### Data on point defects in crystals that contain antimony: change in volume per atom and distance to the site's neighbours

The values in this table are calculated change in volume per atom and distance to the site's neighbours for 11 point defects in crystals that contain antimony, obtained with CHGNet 0.3.0 as implemented in the chgnet package.

```json
[
  {"crystal": "Al3Sb2As", "crystal structure": "P3m1", "defect": "Te-doped, cell of 36 atoms", "change in volume (%)": 0.30, "mean distance to neighbours (Å)": 2.78},
  {"crystal": "GaSb", "crystal structure": "zinc blende", "defect": "25% Ge", "change in volume (%)": -0.23, "mean distance to neighbours (Å)": 2.67},
  {"crystal": "GaInSbAs", "crystal structure": "R3m", "defect": "14.3% Zn, +1.5% biaxial strain in the (0001) plane", "change in volume (%)": -0.31, "mean distance to neighbours (Å)": 2.59},
  {"crystal": "In3SbP2", "crystal structure": "P3m1", "defect": "Si-doped, cell of 24 atoms", "change in volume (%)": -2.25, "mean distance to neighbours (Å)": 2.56},
  {"crystal": "InAlSb2", "crystal structure": "P3m1", "defect": "25% Zn", "change in volume (%)": -3.10, "mean distance to neighbours (Å)": 2.70},
  {"crystal": "Al2In2SbAs2P", "crystal structure": "Pmm2", "defect": "25% Se", "change in volume (%)": 0.59, "mean distance to neighbours (Å)": 2.71},
  {"crystal": "InSb", "crystal structure": "zinc blende", "defect": "25% Gd", "change in volume (%)": 2.78, "mean distance to neighbours (Å)": 3.00},
  {"crystal": "In6Sb5P", "crystal structure": "P-3m1", "defect": "6.67% Sn", "change in volume (%)": 1.15, "mean distance to neighbours (Å)": 3.14},
  {"crystal": "PtSb2", "crystal structure": "Pa-3", "defect": "6.25% Bi", "change in volume (%)": 0.81, "mean distance to neighbours (Å)": 2.86},
  {"crystal": "Ga3In2Sb5", "crystal structure": "C2", "defect": "Zn-doped, cell of 30 atoms", "change in volume (%)": -0.54, "mean distance to neighbours (Å)": 2.68},
  {"crystal": "ScNiSb", "crystal structure": "half-Heusler", "defect": "Pt-doped, cell of 48 atoms", "change in volume (%)": 0.88, "mean distance to neighbours (Å)": 2.77}
]
```

- Across the table, the change in volume per atom tends to be larger in crystals whose distance to the site's neighbours is larger.
- InAlSb2 with 25% Zn and GaInSbAs with 14.3% Zn go against this tendency. The distance to the site's neighbours of InAlSb2 with 25% Zn is larger (2.70 Å against 2.59 Å), yet its change in volume per atom is smaller: -3.10 % against -0.31 %.
- At 2.78 %, the change in volume per atom of InSb with 25% Gd is the largest in the table. The smallest is that of InAlSb2 with 25% Zn, at -3.10 %.
- At nearly equal distance to the site's neighbours, 2.70 Å for InAlSb2 with 25% Zn and 2.71 Å for Al2In2SbAs2P with 25% Se, the two crystals differ clearly in change in volume per atom, with -3.10 % and 0.59 %.